**Calculated density of states near the Fermi level and work function of films with (10-10) faces**

We calculated the density of states near the Fermi level and work function for 10 films with (10-10) faces with LDA in SIESTA, and the results are listed below. The crystal structures themselves come from an earlier relaxation with PBEsol, a separate method.

```
crystal          crystal structure                     film  DOS within 0.2 eV of the Fermi level (states/eV per atom)  work function (eV)
NiPd(10-10)                  P-3m1                    4.6 Å                                                      1.955                 5.4
Zr3CN2(10-10)                P-3m1                   11.3 Å                                                      0.330                 3.3
Al3Pt2(10-10)                P-3m1                    7.3 Å                                                      0.264                 4.6
FeNi(10-10)                   R-3m                    3.6 Å                                                      1.216                 4.7
Hf2HC(10-10)                  R-3m                    4.7 Å                                                      0.650                 3.7
Ti2CrN3(10-10)               P-3m1                   10.3 Å                                                      0.463                 3.6
Pt2Te3Se(10-10)                  –  14 Å, Se at the surface                                                      0.412                 5.5
Pt2Si(10-10)                 P-62m                   22.5 Å                                                      0.229                 5.2
ZrN(10-10)               NiAs type                    8.2 Å                                                      0.371                 3.8
Co2NiSi6(10-10)              P-3m1                    6.5 Å                                                      0.501                 4.9
```

For this set of crystals, there is no clear link between the work function and the density of states near the Fermi level. The highest density of states near the Fermi level belongs to NiPd(10-10) (1.955 states/eV per atom), and the lowest to Pt2Si(10-10) (0.229 states/eV per atom). On average, the density of states near the Fermi level is 1.224 states/eV per atom for the 3 crystals that contain nickel and 0.388 states/eV per atom for the remaining ones.